Mean nearest-neighbour distance, density of states near the Fermi level and formation energy of crystals that contain arsenic from calculation

This table gives the mean nearest-neighbour distance, density of states near the Fermi level and formation energy of 8 crystals that contain arsenic. Every value was computed with PBE using VASP.

```json
[
  {"crystal": "Ga4InSb4As", "structure": "R3m", "mean nearest-neighbour distance (Å)": 2.6542, "DOS within 0.2 eV of the Fermi level (states/eV per atom)": 0.05, "formation energy (eV/atom)": -0.153},
  {"crystal": "NaHg4As3", "structure": "P4/mmm", "mean nearest-neighbour distance (Å)": 2.8206, "DOS within 0.2 eV of the Fermi level (states/eV per atom)": 0.31, "formation energy (eV/atom)": 0.040},
  {"crystal": "GaSb2As2P", "structure": "I-4m2", "mean nearest-neighbour distance (Å)": 2.6226, "DOS within 0.2 eV of the Fermi level (states/eV per atom)": 0.33, "formation energy (eV/atom)": 0.173},
  {"crystal": "Li2In2Sn2Sb3As", "structure": "Fmm2", "mean nearest-neighbour distance (Å)": 2.7608, "DOS within 0.2 eV of the Fermi level (states/eV per atom)": 0.36, "formation energy (eV/atom)": -0.125},
  {"crystal": "Nb5As4", "structure": "I4/m", "mean nearest-neighbour distance (Å)": 2.6715, "DOS within 0.2 eV of the Fermi level (states/eV per atom)": 0.42, "formation energy (eV/atom)": -0.629},
  {"crystal": "CoNiSi2As2", "structure": "R3m", "mean nearest-neighbour distance (Å)": 2.3859, "DOS within 0.2 eV of the Fermi level (states/eV per atom)": 0.46, "formation energy (eV/atom)": -0.161},
  {"crystal": "AlCoAgAs", "structure": "Pm", "mean nearest-neighbour distance (Å)": 2.4479, "DOS within 0.2 eV of the Fermi level (states/eV per atom)": 0.58, "formation energy (eV/atom)": -0.057},
  {"crystal": "AlFeAsN", "structure": "P3m1", "mean nearest-neighbour distance (Å)": 2.0478, "DOS within 0.2 eV of the Fermi level (states/eV per atom)": 0.82, "formation energy (eV/atom)": 0.104}
]
```

Comparing mean nearest-neighbour distance with formation energy across the entries reveals no clear pattern. Ga4InSb4As and Nb5As4 have nearly the same mean nearest-neighbour distance (2.6542 Å and 2.6715 Å) but clearly different formation energy: −0.153 eV/atom against −0.629 eV/atom. At 0.173 eV/atom, the formation energy of GaSb2As2P is the highest listed. Nb5As4 sits at the other end with −0.629 eV/atom.